We calculated the minimum direct gap, ionisation energy and electron affinity of 9 single layers with rev-vdW-DF2 in VASP 6.6.1. The table collects the results. All crystal structures were relaxed beforehand with PBEsol.

```
crystal      minimum direct gap (eV)  ionisation energy (eV)  electron affinity (eV)
Sb2As2Te5S                       0.5                     4.8                     4.4
GeP                              1.8                     5.8                     4.1
GeSb2Te2Se2                      0.3                     5.0                     4.8
PbP                              0.6                     5.5                     4.9
Hf2SnS6                          1.6                     6.7                     5.6
ZnTe                             0.8                     5.2                     4.4
ZrHf2S6                          1.2                     6.5                     5.4
SiP                              1.9                     6.0                     4.1
Bi2Sb2Te5S                       1.0                     5.2                     4.6
```

Of all entries, Hf2SnS6 has the highest ionisation energy and Sb2As2Te5S the lowest ionisation energy, with 6.7 eV and 4.8 eV. In general, the ionisation energy is higher for crystals whose minimum direct gap is larger. GeP runs against this tendency: its minimum direct gap is larger than that of ZrHf2S6 (1.8 eV vs. 1.2 eV), but its ionisation energy is lower (5.8 eV vs. 6.5 eV). Averaged over the 4 crystals that contain tellurium, the ionisation energy is 5.0 eV. The remaining crystals average 6.1 eV.